Calculated elastic constant C44 and longitudinal speed of sound are given for 9 crystals of two elements. The calculations were done with WC in SIESTA 5.4.2.

```
crystal,structure,C44 (GPa),longitudinal speed of sound (km/s)
HgSe,zinc blende,17.14,2.96
AlGa2,fluorite,3.23,3.68
AlSb,Pa-3,32.33,4.56
InP,wurtzite,26.08,4.79
NaH,rock salt,23.26,5.99
Mg2Ge,antifluorite,44.57,6.14
AlP,zinc blende,59.07,7.90
FeSi,P2_13,140.49,7.91
LiH,rock salt,50.91,11.02
```

At the top of the range in elastic constant C44 stands FeSi, with 140.49 GPa. At the bottom stands AlGa2, with 3.23 GPa. The longitudinal speed of sound and the elastic constant C44 tend to rise together. A higher longitudinal speed of sound is mostly found with a higher elastic constant C44. One exception is NaH compared with AlSb: NaH has the higher longitudinal speed of sound of the two (5.99 km/s against 4.56 km/s), yet its elastic constant C44 is lower (23.26 GPa against 32.33 GPa). AlP and FeSi have nearly the same longitudinal speed of sound: 7.90 km/s and 7.91 km/s. Their elastic constant C44 differs clearly, 59.07 GPa against 140.49 GPa.